The table lists the calculated formation energy and volume per atom of 11 crystals of space group I4/mmm, obtained with LDA in GPAW 26.7.0.

```
crystal        formation energy (eV/atom)  volume per atom (Å³)
NaZn2Ga2                            −0.05                 17.59
Al2Cu                               −0.10                 13.87
Cu3Pt                               −0.11                 11.98
MoGe2                               −0.25                 14.52
GaSe                                −0.42                 19.39
InSe                                −0.47                 23.46
Sn2Pb2Se3S                          −0.49                 25.91
AlSe                                −0.60                 19.31
Al2Ru                               −0.66                 13.40
SrPd2P2                             −0.92                 16.80
Ba4Sc2TaNbO12                       −3.49                 13.42
```

Cu3Pt has the smallest volume per atom (11.98 Å³), and Sn2Pb2Se3S the largest (25.91 Å³). Formation energy and volume per atom are not clearly related in these crystals.